Mean nearest-neighbour distance and formation energy of crystals of space group Pm

The rows hold 14 crystals of space group Pm. Their mean nearest-neighbour distance and formation energy are calculated values, obtained with PET-MAD-S 1.6 in UPET 0.3.1. Mean atomic mass comes from the formula alone, not from the calculations.

```
crystal        mean nearest-neighbour distance (Å)  mean atomic mass (u)  formation energy (eV/atom)
Al3Ga3Au2Ir2                                2.5174                   107                       −0.54
ZrWC                                        2.3895                    96                        0.05
Si2Pb3C3                                    1.9453                    89                        0.78
ZrHf2CN2                                    2.2664                    81                       −1.71
AlAgSe2                                     2.5252                    73                       −0.30
SiGe6Sn                                     2.4689                    73                        0.06
Al2GaIn5Sb2P6                               2.5007                    70                       −0.35
Al2GaIn5Sb2N6                               2.1150                    64                       −0.39
Al5Ga2InAs6P2                               2.4304                    56                       −0.56
Si5Ge5SnC                                   2.2612                    53                        0.22
Hf2SiGe3N8                                  1.8347                    51                       −0.78
AlIn2BN4                                    1.7967                    40                       −0.46
NbSiC2                                      1.9430                    36                       −0.04
ZrSi5N8                                     1.7509                    25                       −1.22
```

AlAgSe2 has the largest mean nearest-neighbour distance in the table, 2.5252 Å. ZrSi5N8 has the smallest mean nearest-neighbour distance, 1.7509 Å. Sort the rows by mean atomic mass, and the mean nearest-neighbour distance mostly rises along with it. One exception is Si2Pb3C3. Its mean atomic mass is higher than that of Al5Ga2InAs6P2, 89 u against 56 u. Yet its mean nearest-neighbour distance is smaller, 1.9453 Å against 2.4304 Å. Compare also ZrWC and AlAgSe2. ZrWC has the higher mean atomic mass: 96 u, while AlAgSe2 has 73 u. Its mean nearest-neighbour distance is nevertheless smaller: 2.3895 Å, while AlAgSe2 has 2.5252 Å.